### Calculated band gap, ionisation energy, surface energy and electron affinity for films that contain sulfur

So what we're looking at is band gap, ionisation energy, surface energy and electron affinity for 12 films that contain sulfur, all calculated with PBE in GPAW 26.7.0.

| crystal | crystal structure | film | band gap (eV) | ionisation energy (eV) | surface energy (J/m²) | electron affinity (eV) |
|---|---|---|---|---|---|---|
| Sn2PbS3(10-10) | P-3m1 | 10.8 Å | 0.442 | 4.7 | 0.25 | 4.21 |
| Ge5Te4S(010) | Cm | 4.2 Å | 0.765 | 4.7 | 0.17 | 3.98 |
| Cd2SeS(11-20) | R-3m | 7.9 Å | 0.253 | 5.2 | 0.42 | 4.94 |
| MgBe2Pb2S5(100) | C2/m | 19.3 Å | 0.480 | 5.3 | 0.09 | 4.86 |
| HgS(10-10) | P6_3mc | 11.0 Å | 0.471 | 5.5 | 0.20 | 5.05 |
| PtSiS(001) | P2_13 | 5.8 Å | 0.914 | 5.5 | 0.30 | 4.63 |
| HfPtSe2S2(110) | Imm2 | 10.6 Å | 0.253 | 5.6 | 0.45 | 5.35 |
| Ge4Se5S3(100) | C2 | 10.2 Å | 1.315 | 5.7 | 0.28 | 4.34 |
| Sn2TeS3(010) | Imm2 | 8.0 Å | 0.504 | 5.7 | 0.13 | 5.21 |
| CdHg2S3(11-20) | P3m1 | 4.2 Å | 1.476 | 5.7 | 0.17 | 4.26 |
| Cd4SeS3(010) | Cm | 4.2 Å | 2.273 | 6.1 | 0.24 | 3.80 |
| BeS(110) | zinc blende | 20.7 Å | 2.850 | 6.5 | 0.62 | 3.61 |

If you try to match ionisation energy against surface energy, nothing systematic comes out here. Among these crystals, BeS(110) has the highest surface energy, 0.62 J/m², while MgBe2Pb2S5(100) has the lowest, 0.09 J/m².